### Crystals that contain zirconium: formation energy, elastic constant C33 and Debye temperature

The table covers 6 crystals that contain zirconium. Each row gives the formation energy, elastic constant C33 and Debye temperature as calculated with PBEsol in VASP.

<table>
<tr><th>crystal</th><th>structure</th><th>formation energy (eV/atom)</th><th>C33 (GPa)</th><th>elastic Debye temperature (K)</th></tr>
<tr><td>Zr3Hf</td><td>P-6m2</td><td>0.00</td><td>177.26</td><td>247</td></tr>
<tr><td>ZrZn2In</td><td>P4/mmm</td><td>-0.33</td><td>162.20</td><td>363</td></tr>
<tr><td>ZrOs</td><td>CsCl type</td><td>-0.55</td><td>353.06</td><td>364</td></tr>
<tr><td>ZrRu2Si2</td><td>I4/mmm</td><td>-0.81</td><td>314.85</td><td>447</td></tr>
<tr><td>Zr2CN</td><td>R-3m</td><td>-1.49</td><td>460.97</td><td>724</td></tr>
<tr><td>ZrHfGe2O8</td><td>P-4m2</td><td>-2.58</td><td>260.13</td><td>446</td></tr>
</table>

The formation energy ranges from -2.58 eV/atom for ZrHfGe2O8 up to 0.00 eV/atom for Zr3Hf. There is a tendency for the Debye temperature to be lower where the formation energy is higher. The trend breaks for ZrRu2Si2 and ZrHfGe2O8. Although ZrRu2Si2 has the higher formation energy of the two (-0.81 eV/atom and -2.58 eV/atom), its Debye temperature is higher, at 447 K against 446 K.